The table lists c-axis product of resistivity and mean free path, basal-plane Drude plasma energy and lattice parameter a for 9 crystals of space group P4/nmm that contain germanium, calculated with PBEsol in the unnamed code.

| crystal | c-axis product of resistivity and mean free path (×10⁻¹⁶ Ω m²) | basal-plane Drude plasma energy (eV) | a (Å) |
|---|---|---|---|
| RuSiGe | 20.847 | 3.09 | 4.095 |
| TiRuGe | 23.903 | 3.33 | 3.945 |
| TaRuGe | 12.708 | 4.37 | 3.853 |
| ZrTiGe | 18.041 | 3.80 | 3.817 |
| TaWGe | 22.221 | 4.86 | 3.733 |
| NiPdGe | 32.074 | 3.39 | 3.582 |
| TiVGe | 20.141 | 4.19 | 3.541 |
| PdSiGe | 7.281 | 7.63 | 3.381 |
| MoSiGe | 42.490 | 2.14 | 3.243 |

No clear link between basal-plane Drude plasma energy and lattice parameter a appears in these data. The lattice parameter a ranges from 3.243 Å for MoSiGe to 4.095 Å for RuSiGe.